## Crystals of two elements compared by minimum direct gap, electronic permittivity, static permittivity and formation energy

The following values of the minimum direct gap, electronic permittivity, static permittivity and formation energy refer to 12 crystals of two elements and were obtained from PBEsol calculations performed with VASP.

| crystal | minimum direct gap (eV) | electronic relative permittivity | static relative permittivity | formation energy (eV/atom) |
|---|---|---|---|---|
| CaF2 (fluorite) | 7.466 | 2.3 | 7.8 | -3.97 |
| Li3Sb (P6_3/mmc) | 1.838 | 8.3 | 12.3 | -0.64 |
| YCl3 (P6_3/m) | 3.983 | 4.0 | 9.1 | -2.35 |
| BeS3 (P-42_1m) | 1.974 | 8.5 | 14.6 | -0.14 |
| SiO2 (C2) | 5.734 | 2.1 | 3.4 | -2.85 |
| SrTe (rock salt) | 2.312 | 6.2 | 11.5 | -1.73 |
| ZrO2 (P4_2/mnm) | 3.587 | 5.1 | 35.5 | -3.49 |
| MgO (zinc blende) | 3.500 | 3.1 | 5.9 | -2.67 |
| B6P (R-3m) | 2.422 | 7.6 | 7.9 | -0.29 |
| CaS (rock salt) | 3.003 | 5.2 | 11.6 | -2.21 |
| Sc2O3 (R3m) | 3.561 | 4.7 | 25.6 | -3.52 |
| SrF2 (fluorite) | 6.973 | 2.3 | 7.1 | -3.96 |

The minimum direct gap and the electronic permittivity tend to move in opposite directions: where the minimum direct gap is larger, the electronic permittivity is mostly lower. The tendency does not hold for ZrO2 and MgO. With a minimum direct gap of 3.587 eV, ZrO2 exceeds MgO (3.500 eV) in this respect, but its electronic permittivity of 5.1 is higher than that of MgO, which is 3.1. At the upper end of the electronic permittivity values stands BeS3, with 8.5. At the lower end stands SiO2, with 2.1.